# Results for crystals that contain cobalt: mean nearest-neighbour distance and density of states near the Fermi level

Using VASP 6.6.1 and PBE, we obtained the mean nearest-neighbour distance and density of states near the Fermi level of 8 crystals that contain cobalt, listed in the table that follows. The mean atomic mass is not produced by the calculations but is fixed by the formula.

| crystal | structure | mean nearest-neighbour distance (Å) | mean atomic mass (u) | DOS within 0.2 eV of the Fermi level (states/eV per atom) |
|---|---|---|---|---|
| Co2PdPtO4 | C2/m | 1.935 | 60.4 | 0.212 |
| CaCoO2 | P4/mmm | 2.053 | 32.8 | 0.768 |
| ScCo3P2 | P6/mmm | 2.352 | 47.3 | 0.640 |
| CoNiPtSi6 | I4mm | 2.352 | 53.5 | 0.164 |
| VCoRuSi6 | I4mm | 2.399 | 42.2 | 0.409 |
| Mn2FeCo2 | I4/mmm | 2.418 | 56.7 | 1.433 |
| CoCu3 | P4/mmm | 2.498 | 62.4 | 0.881 |
| TiAlCoPt | P4mm | 2.601 | 82.2 | 0.887 |

At the top end of the mean nearest-neighbour distance values sits TiAlCoPt with 2.601 Å. At the bottom end is Co2PdPtO4 with 1.935 Å. As a rule, though not a strict one, the density of states near the Fermi level increases along with the mean nearest-neighbour distance.

Compare VCoRuSi6 and CaCoO2. VCoRuSi6 has the larger mean nearest-neighbour distance, 2.399 Å against 2.053 Å, yet the density of states near the Fermi level of VCoRuSi6, at 0.409 states/eV per atom, is lower than the 0.768 states/eV per atom of CaCoO2. VCoRuSi6 and Mn2FeCo2 have almost the same mean nearest-neighbour distance (2.399 Å and 2.418 Å) but a clearly different density of states near the Fermi level: 0.409 states/eV per atom against 1.433 states/eV per atom.